Table of maximum atomic spin moment and minimum direct gap, crystals of space group R-3c

The table lists maximum atomic spin moment and minimum direct gap for 7 crystals of space group R-3c. All values were calculated with PBEsol in GPAW.

| crystal | max. spin moment of an atom (μB) | minimum direct gap (eV) |
|---|---|---|
| MnCO3 | 4.351 | 2.1 |
| FeBO3 | 3.807 | 0.7 |
| LaCrS3 | 2.496 | 0.4 |
| LaCrO3 | 2.436 | 1.4 |
| Cr2O3 | 2.432 | 1.5 |
| MoF3 | 2.304 | 1.6 |
| NiCO3 | 1.542 | 1.5 |

Here the minimum direct gap says little about the maximum atomic spin moment. No clear trend is seen. MnCO3 has the largest maximum atomic spin moment in the table, 4.351 μB. The smallest maximum atomic spin moment belongs to NiCO3, with 1.542 μB.